# Films with (100) faces: band gap and ionisation energy

The table below lists the band gap and ionisation energy of 10 films with (100) faces, as calculated with PBE in Quantum ESPRESSO 7.5.

```
crystal           crystal structure                    film  band gap (eV)  ionisation energy (eV)
Na6PbO5(100)                   I4mm                   7.8 Å          0.175                     3.7
TaVO5(100)                   Pmn2_1                   5.6 Å          1.576                     6.4
ZrO2(100)                    Pca2_1                  13.3 Å          3.635                     7.2
Al2O3(100)                     Pbcn                   7.1 Å          3.957                     6.1
Al2GaAs3(100)                     –  8 Å, As at the surface          1.142                     5.2
CdHgS2(100)                  Pmn2_1                   4.2 Å          1.827                     5.9
In5AsP4(100)                   Imm2                   6.4 Å          0.691                     5.1
TaIrSi2(100)                 Pmn2_1                   4.1 Å          0.184                     4.8
Al3Ga2As2P3(100)               Imm2                   7.9 Å          1.318                     5.4
Pb5Se4S(100)                   Immm                   8.7 Å          1.126                     4.8
```

The ionisation energy is highest for ZrO2(100), at 7.2 eV, and lowest for Na6PbO5(100), at 3.7 eV. As a rule, though with some exceptions, the crystals with a higher ionisation energy are also those with a larger band gap. One departure concerns TaVO5(100) and Al2O3(100). With an ionisation energy of 6.4 eV, TaVO5(100) exceeds Al2O3(100) (6.1 eV), while its band gap, at 1.576 eV, is smaller than that of Al2O3(100), at 3.957 eV.